**Crystals that contain manganese: maximum lasting d-shell moment and maximum instantaneous d-shell moment**

Calculated values (PBEsol+DMFT, w2dynamics 1.1.5 on the bands of Quantum ESPRESSO 7.5) of the maximum lasting d-shell moment and maximum instantaneous d-shell moment for 10 crystals that contain manganese follow. Structures had been relaxed with PBEsol before these calculations. The DMFT results are for the paramagnetic state at 600 K. No calculation lies behind the mean atomic mass. The formula fixes it.

| crystal | structure | max. lasting moment of a d shell (μB) | max. instantaneous moment of a d shell (μB) | mean atomic mass (u) |
|---|---|---|---|---|
| MnS | wurtzite | 4.5 | 4.51 | 43.50 |
| Mn4Se3S | P-43m | 4.4 | 4.47 | 61.09 |
| MnAu4 | C2/m | 3.9 | 3.97 | 168.56 |
| CaMn2Bi2 | P-3m1 | 3.9 | 3.94 | 113.58 |
| Mn5CoSn6 | Immm | 2.4 | 2.85 | 87.16 |
| MnFe3 | P4/mmm | 1.8 | 2.60 | 55.62 |
| RbMnP | P4/nmm | 1.9 | 2.57 | 57.13 |
| Mn3Ga | P6_3/mmc | 1.5 | 2.41 | 58.63 |
| Mn3Al | P6_3/mmc | 1.4 | 2.38 | 47.95 |
| MnCrGe | P6_3/mmc | 1.1 | 2.22 | 59.85 |

The largest maximum instantaneous d-shell moment in the table belongs to MnS (4.51 μB), the smallest to MnCrGe (2.22 μB). The tendency is clear but not strict: a larger maximum lasting d-shell moment usually means a larger maximum instantaneous d-shell moment. An exception: RbMnP, with maximum lasting d-shell moment 1.9 μB, has a maximum instantaneous d-shell moment of 2.57 μB, while MnFe3, with maximum lasting d-shell moment 1.8 μB, has 2.60 μB. So RbMnP has the larger maximum lasting d-shell moment, but its maximum instantaneous d-shell moment is smaller.